Band gap and ionisation energy for a set of films with (0001) faces that contain oxygen

For 8 films with (0001) faces that contain oxygen, the band gap and ionisation energy were calculated with HSE06@PBE, using GPAW 26.7.0. The values are given in the table below. The geometries were taken from an earlier relaxation with PBEsol.

```
crystal         crystal structure                    film  band gap (eV)  ionisation energy (eV)
AlGaO3(0001)                  R-3                   8.8 Å           5.52                   7.955
GeO2(0001)                 P3_121                   9.5 Å           5.41                   9.606
Al2O3(0001)                  R-3c                   6.5 Å           6.81                   8.322
SiO2(0001)                      –   9 Å, O at the surface           5.64                   9.748
Lu2O3(0001)                 P-3m1                  11.3 Å           5.82                   7.995
YIn3O6(0001)                    –  10 Å, Y at the surface           3.31                   4.935
Si5Se2O8(0001)                  –  9 Å, Se at the surface           3.56                   7.170
Y2O3(0001)                   R-3c                  10.0 Å           3.80                   4.785
```

Of the crystals listed, Al2O3(0001) has the largest band gap, at 6.81 eV, and YIn3O6(0001) the smallest, at 3.31 eV. Crystals with a higher ionisation energy mostly have a larger band gap as well. An exception is found in GeO2(0001) and Lu2O3(0001): GeO2(0001) has the higher ionisation energy of the two (9.606 eV against 7.995 eV), yet its band gap is smaller than that of Lu2O3(0001) (5.41 eV against 5.82 eV). Similarly, the tendency is not reproduced in the comparison of SiO2(0001) with Al2O3(0001). Of the two, SiO2(0001) has the higher ionisation energy (9.748 eV, compared with 8.322 eV for Al2O3(0001)), while its band gap (5.64 eV) is smaller than that of Al2O3(0001) (6.81 eV).